Mean nearest-neighbour distance, band gap and effective electron mass computed for sheets that contain selenium

The table lists mean nearest-neighbour distance, band gap and effective electron mass for 7 sheets that contain selenium, calculated with r2SCAN+D3(BJ) in VASP 6.6.1.

| crystal | form | mean nearest-neighbour distance (Å) | band gap (eV) | electron mass (mₑ) |
|---|---|---|---|---|
| ZrSeS | 3 layers | 2.606 | 0.92 | 0.487 |
| HfPtSe2S2 | 2 layers | 2.471 | 0.54 | 0.441 |
| WMo2Se3S3 | 2 layers | 2.438 | 1.21 | 0.459 |
| Ga2SeS | 4 layers | 2.392 | 1.68 | 0.432 |
| GaInSe2 | single layer | 2.556 | 2.02 | 0.171 |
| HfSn2SeS5 | 2 layers | 2.562 | 1.04 | 1.051 |
| GaIn3Se4 | 2 layers | 2.571 | 1.46 | 0.173 |

The band gap ranges from 0.54 eV for HfPtSe2S2 to 2.02 eV for GaInSe2. On the whole, the effective electron mass is smaller where the band gap is larger. The trend does not hold for HfSn2SeS5 and HfPtSe2S2. HfSn2SeS5 has the larger band gap, 1.04 eV against 0.54 eV, but its effective electron mass is larger, 1.051 mₑ against 0.441 mₑ. The mean band gap is 1.72 eV among the 3 crystals that contain gallium and 0.93 eV among the others.